Calculated density of states near the Fermi level, Poisson's ratio and transverse speed of sound of crystals of two elements

The table below lists the density of states near the Fermi level, Poisson's ratio and transverse speed of sound of 12 crystals of two elements, all calculated with PBEsol in GPAW.

```
crystal    structure  DOS within 0.2 eV of the Fermi level (states/eV per atom)  Poisson's ratio  transverse speed of sound (km/s)
Ag3Au         P4/mmm                                                       0.28           0.3800                              1.64
MgCd            R-3m                                                       0.38           0.3470                              1.72
Al3Ag     Cu3Au type                                                       0.34           0.3852                              2.19
HfZn3     Cu3Au type                                                       0.60           0.3141                              2.23
MnSe       NiAs type                                                       0.79           0.2395                              2.33
MnSe       rock salt                                                       0.60           0.2382                              2.47
TaMo       CsCl type                                                       0.60           0.3363                              2.53
LaGe3     Cu3Au type                                                       0.58           0.2539                              2.55
WGe          WC type                                                       0.29           0.2872                              2.80
LiMg          P4/mmm                                                       0.41           0.2427                              3.54
HfAl2    cubic Laves                                                       0.31           0.1890                              3.60
NbP2          I4/mmm                                                       0.39           0.2329                              4.40
```

In terms of Poisson's ratio, HfAl2 sits at the low end with 0.1890 and Al3Ag at the high end with 0.3852. On the whole, the transverse speed of sound and the Poisson's ratio move in opposite directions: a higher transverse speed of sound tends to come with a lower Poisson's ratio. WGe and MnSe (NiAs type) go the other way. Although the transverse speed of sound of WGe (2.80 km/s) is higher than that of MnSe (NiAs type) (2.33 km/s), the Poisson's ratio of WGe (0.2872) is higher than that of MnSe (NiAs type) (0.2395). TaMo and LaGe3 are a good example that a similar transverse speed of sound does not mean a similar Poisson's ratio: 2.53 km/s and 2.55 km/s, but 0.3363 and 0.2539.